Calculations with PBE in SIESTA 5.4.2 supply the formation energies of 10 crystals that contain lanthanum, and these values make up the table below. The mean atomic mass in the table is not a result of the calculations. It follows directly from the chemical formula.

```
crystal            mean atomic mass (u)  formation energy (eV/atom)
Ba2LaCu3O7 (Pmmm)                  55.1                       -1.94
LaAgO3 (P6_3cm)                    59.0                       -1.77
NaLaIrO4 (I4mm)                    59.7                       -1.86
LaLu2ScO6 (P3m1)                   63.0                       -3.44
LaAlAsP (Pmm2)                     67.9                       -0.70
LaFeBi2O6 (R3)                     70.9                       -1.71
LaCu2Ge2 (I4/mmm)                  82.3                       -0.53
Ca3La3CdPb (R-3m)                 107.1                       -0.23
LaZrHf2 (Pmm2)                    146.8                        0.21
La4Bi3Sb (Pm-3m)                  163.0                       -1.10
```

A general tendency may be observed here: the higher the formation energy, the higher, as a rule, the mean atomic mass. The tendency does not hold in every case. Compare LaAgO3 and LaLu2ScO6: the former has the higher formation energy (-1.77 eV/atom against -3.44 eV/atom), but its mean atomic mass is lower (59.0 u against 63.0 u). Of the crystals in the table, LaZrHf2 has the highest formation energy, at 0.21 eV/atom, and LaLu2ScO6 the lowest, at -3.44 eV/atom.